Listed here are 12 crystals that contain silicon with their bulk modulus and shear modulus, calculated at the PET-MAD-S 1.6 level using UPET. I obtained the mean atomic mass from the formula, not from the calculations.

\begin{tabular}{lrrrr}
\hline
crystal & structure & bulk modulus (GPa) & mean atomic mass (u) & shear modulus (GPa) \\
\hline
Si2Ge7Sn & R3m & 63 & 68.3 & 37.1 \\
PdPtSiGe & P2\_1/m & 140 & 100.6 & 60.1 \\
Pd6Pt2Si7Ge & Pm & 153 & 81.1 & 68.9 \\
Si5Ge2C3 & R3m & 132 & 32.2 & 78.2 \\
Zr4HfTi3Si8 & Pm & 133 & 57.0 & 91.7 \\
HfTi7Si8 & Pm & 138 & 46.1 & 94.5 \\
HfRhSi & P-62m & 181 & 103.2 & 99.8 \\
TiTaSi2Ge2 & F222 & 141 & 71.7 & 106.6 \\
TiNbSi4 & F222 & 147 & 42.2 & 125.8 \\
TiSi4C5 & Imm2 & 208 & 22.0 & 129.9 \\
Ta2Si3Ge & Amm2 & 153 & 86.5 & 132.0 \\
NbWSi4 & P2\_1/m & 176 & 64.8 & 158.8 \\
\hline
\end{tabular}

- Where one crystal has a higher bulk modulus than another, its shear modulus is in most cases higher too.
- Compared with HfTi7Si8, Pd6Pt2Si7Ge has a higher bulk modulus, 153 GPa against 138 GPa. Its shear modulus, however, is lower: 68.9 GPa for Pd6Pt2Si7Ge and 94.5 GPa for HfTi7Si8.
- HfRhSi and Ta2Si3Ge also depart from the tendency. Although the bulk modulus of HfRhSi is higher, at 181 GPa compared with 153 GPa for Ta2Si3Ge, its shear modulus (99.8 GPa) is lower than that of Ta2Si3Ge (132.0 GPa).
- Crystals that contain germanium, of which there are 6, average 80.5 GPa in shear modulus, while the others average 116.8 GPa.
- At 158.8 GPa, the shear modulus of NbWSi4 is the highest in the set. The lowest shear modulus belongs to Si2Ge7Sn, with 37.1 GPa.

Calculations of this kind do not show whether all of these crystals can be made, and some of them exist only on paper.